### Calculated longitudinal speed of sound, bulk modulus and Young's modulus of crystals that contain arsenic

This table holds 13 crystals that contain arsenic. For each one it gives the longitudinal speed of sound, bulk modulus and Young's modulus, as calculated with PBEsol in the unnamed plane-wave code.

```
crystal       structure  longitudinal speed of sound (km/s)  bulk modulus (GPa)  Young's modulus (GPa)
TiAs          rock salt                                 6.0                 128                  173.3
TaWMoAs3             R3                                 5.5                 201                  285.4
Mn2FeAs6C6        P-31m                                 2.9                  25                   15.2
Mg2Si2AsP3           C2                                 6.5                  72                   80.1
GaIn5As2P4           P1                                 4.7                  65                   83.9
BeCdSi2As4          I-4                                 5.3                  74                  107.3
In6SbAsP4          C222                                 4.3                  59                   72.2
AlGaIn2As2P2       Fmm2                                 5.0                  69                   91.3
Th4As3P           Im-3m                                 4.0                 108                  124.7
Al5As3P2            R3m                                 6.5                  78                  106.6
Al2Ga4As3P3          P1                                 5.7                  78                  115.0
Na4Zn3HgAs4       I-42m                                 3.5                  41                   49.1
Zr4AsN3           Pm-3m                                 7.1                 204                  296.4
```

The longitudinal speed of sound is highest for Zr4AsN3 (7.1 km/s) and lowest for Mn2FeAs6C6 (2.9 km/s). Crystals with a higher bulk modulus mostly have a higher longitudinal speed of sound as well. There are exceptions.

Compare Th4As3P and Mg2Si2AsP3: bulk modulus 108 GPa and 72 GPa, longitudinal speed of sound 4.0 km/s and 6.5 km/s. Here the crystal with the higher bulk modulus has the lower longitudinal speed of sound, against the trend. The same happens with TaWMoAs3 and Al5As3P2. Here TaWMoAs3 has the higher bulk modulus (201 GPa, while Al5As3P2 has 78 GPa). Still, TaWMoAs3 has the lower longitudinal speed of sound: 5.5 km/s against 6.5 km/s.